Calculated volume per atom and bulk modulus of crystals that contain silicon

The values in the table are the volume per atom and bulk modulus of 7 crystals that contain silicon, each calculated with PBEsol in GPAW 26.7.0.

<table>
<tr><th>crystal</th><th>structure</th><th>volume per atom (Å³)</th><th>bulk modulus (GPa)</th></tr>
<tr><td>SiSe2</td><td>I-42d</td><td>25.375</td><td>23.19</td></tr>
<tr><td>ZrHfSiC</td><td>P4/mmm</td><td>15.721</td><td>163.01</td></tr>
<tr><td>ZnSiCS</td><td>R3m</td><td>13.863</td><td>137.34</td></tr>
<tr><td>Y6Tl2SiC</td><td>Fm-3m</td><td>26.114</td><td>66.18</td></tr>
<tr><td>Si3SnC4</td><td>P3m1</td><td>11.694</td><td>193.29</td></tr>
<tr><td>NaSr2SiI</td><td>P4mm</td><td>41.996</td><td>13.90</td></tr>
<tr><td>SiGe</td><td>Pmm2</td><td>21.444</td><td>81.78</td></tr>
</table>

Among these crystals, NaSr2SiI had the largest volume per atom, at 41.996 Å³, and Si3SnC4 the smallest, at 11.694 Å³. The bulk modulus and the volume per atom tended to move in opposite directions in this table. A counterexample came from ZrHfSiC and ZnSiCS: with 163.01 GPa the bulk modulus of ZrHfSiC was higher than the 137.34 GPa of ZnSiCS, but its volume per atom of 15.721 Å³ was larger than 13.863 Å³. Averaged over the 4 crystals that contain carbon, the volume per atom came to 16.848 Å³. For the others it was 29.605 Å³.